Density and mean nearest-neighbour distance across crystals of four elements

Table of density and mean nearest-neighbour distance for 11 crystals of four elements. The calculations were done in tblite 0.8.0 with GFN1-xTB. The mean atomic mass doesn't depend on the calculations at all. It follows from the formula.

```
crystal            density (g/cm³)  mean nearest-neighbour distance (Å)  mean atomic mass (u)
B6SbP2N3 (P31m)                4.0                                1.711                    24
Ti3VC2N2 (R3m)                 5.7                                2.046                    31
TaWMo2Se8 (Pmm2)               8.6                                2.543                    99
Al2InAsP2 (P3m1)               3.7                                2.435                    51
B8AsP3N4 (R3m)                 3.5                                1.701                    19
HfTi3C3N (R3m)                 7.6                                2.118                    47
Si3Ge8Sn2Pb (Cm)               5.1                                2.505                    79
Al4In2AsP5 (P3m1)              3.4                                2.420                    47
B4SbAsP2 (Cm)                  4.7                                2.010                    38
Ga5SbAs4P2 (R3)                4.8                                2.458                    69
AlGa3SbP5 (R3m)                3.7                                2.435                    51
```

TaWMo2Se8 comes out with the largest mean nearest-neighbour distance, 2.543 Å. The smallest mean nearest-neighbour distance belongs to B8AsP3N4, at 1.701 Å. Roughly speaking, mean nearest-neighbour distance follows mean atomic mass: a higher mean atomic mass mostly goes with a larger mean nearest-neighbour distance. B4SbAsP2 and Ti3VC2N2 don't fit this. The mean atomic mass of B4SbAsP2 is higher (38 u vs. 31 u), but its mean nearest-neighbour distance of 2.010 Å is smaller than the 2.046 Å of Ti3VC2N2.